# Calculated band gap and effective electron mass of crystals that contain oxygen

We look at the band gap and effective electron mass of 10 crystals that contain oxygen. The numbers are calculated, not measured. The method is optB86b-vdW, and the program is VASP. The crystal structures were relaxed beforehand with PBE. Note the difference in origin: the mean atomic mass is set by the formula, while the other values are calculated.

| crystal | structure | mean atomic mass (u) | band gap (eV) | electron mass (mₑ) |
|---|---|---|---|---|
| BaMgTeO | R3m | 76.3 | 1.11 | 0.2 |
| PbSbAsO6 | P312 | 55.5 | 1.97 | 0.4 |
| Sr2ZrSnO6 | Pmna | 48.1 | 2.55 | 0.4 |
| SnTe2O6 | Pa-3 | 52.2 | 3.24 | 0.5 |
| SnSiO4 | P2_1 | 35.1 | 2.57 | 0.6 |
| CsO | Immm | 74.5 | 1.60 | 0.6 |
| ScPb2BiO6 | Imm2 | 76.4 | 1.47 | 0.6 |
| Zr2HfO6 | P-3m1 | 50.8 | 3.42 | 0.9 |
| LaYAl2O6 | R32 | 37.8 | 4.55 | 1.3 |
| ScTaSi2O8 | I-4m2 | 34.2 | 3.57 | 1.8 |

Crystals with a larger effective electron mass mostly have a larger band gap as well. This is a tendency, not a strict rule. Compare ScPb2BiO6 with Sr2ZrSnO6. The effective electron mass of ScPb2BiO6 is larger, 0.6 mₑ against 0.4 mₑ. But the band gap of ScPb2BiO6 is smaller, 1.47 eV against 2.55 eV. ScTaSi2O8 has the largest effective electron mass here, 1.8 mₑ. BaMgTeO has the smallest, 0.2 mₑ.